Crystals that contain silicon: computed formation energy and volume per atom

Listed are 14 crystals that contain silicon with their formation energy and volume per atom, all calculated with PBEsol as implemented in SIESTA 5.4.2.

| crystal | structure | formation energy (eV/atom) | volume per atom (Å³) |
|---|---|---|---|
| TaW3Si8 | C2/m | −0.47 | 13.6 |
| Si2GeN4 | Imma | −0.89 | 9.0 |
| SiGe3C2 | P6_3/mmc | 0.89 | 13.0 |
| VWMo2Si8 | I-4m2 | −0.55 | 13.2 |
| WSiC2O8 | Pm | −1.29 | 10.2 |
| SiGe5N8 | Pm | −0.39 | 12.3 |
| TiSi2 | Fddd | −0.68 | 13.8 |
| Si5GeSnC3 | Cm | 0.25 | 14.8 |
| TaMoSi2 | R-3m | 0.07 | 16.0 |
| TaMoSi | P-62m | −0.58 | 15.1 |
| Sr2MgSi2O7 | P-42_1m | −3.17 | 13.7 |
| NiSi2 | CdI2 type | −0.22 | 12.4 |
| ZrSiC2 | P-4m2 | 0.05 | 13.3 |
| SrSi2 | P4_132 | −0.47 | 23.0 |

The formation energies span −3.17 eV/atom (Sr2MgSi2O7) to 0.89 eV/atom (SiGe3C2). The table gives no sign of a systematic relation between formation energy and volume per atom.